Below you will find 15 crystals that contain tungsten, each with its formation energy and volume per atom as calculated in UPET with PET-OMAD-S+D3(BJ).

```
crystal    structure  formation energy (eV/atom)  volume per atom (Å³)
WMo3S8          Imm2                     -1.0762                  16.3
WS2              R3m                     -1.0255                  16.5
WS2         P6_3/mmc                     -1.0245                  16.5
W2Mo2SeS7         Pm                     -1.0064                  16.7
W2MoTeS5          Cm                     -0.8697                  17.6
WMoSe2S2        P3m1                     -0.8379                  17.5
WSeS            P3m1                     -0.7948                  17.7
WSeS           P-6m2                     -0.7944                  17.6
WMoSe4          Pmmn                     -0.6384                  18.8
WMoSe4          Pmma                     -0.6371                  18.7
WMoSe4          C2/m                     -0.6371                  18.7
WMoTeSe2S         Pm                     -0.5944                  19.4
W2MoSi6         C222                     -0.5725                  12.9
Cu2WS4         I-42m                     -0.4606                  19.3
W2TeSe3        P-3m1                     -0.4220                  19.8
```

Of the crystals in the table, W2TeSe3 has the highest formation energy (-0.4220 eV/atom) and WMo3S8 the lowest formation energy (-1.0762 eV/atom). There is a tendency for a higher formation energy to go with a larger volume per atom. It is a tendency, not a strict rule. Compare W2MoSi6 with W2MoTeS5: the formation energy is -0.5725 eV/atom for W2MoSi6 and -0.8697 eV/atom for W2MoTeS5, so W2MoSi6 has the higher formation energy. Even so, its volume per atom of 12.9 Å³ is smaller than the 17.6 Å³ of W2MoTeS5. The 10 crystals that contain sulfur have a mean formation energy of -0.8484 eV/atom, the others one of -0.5814 eV/atom.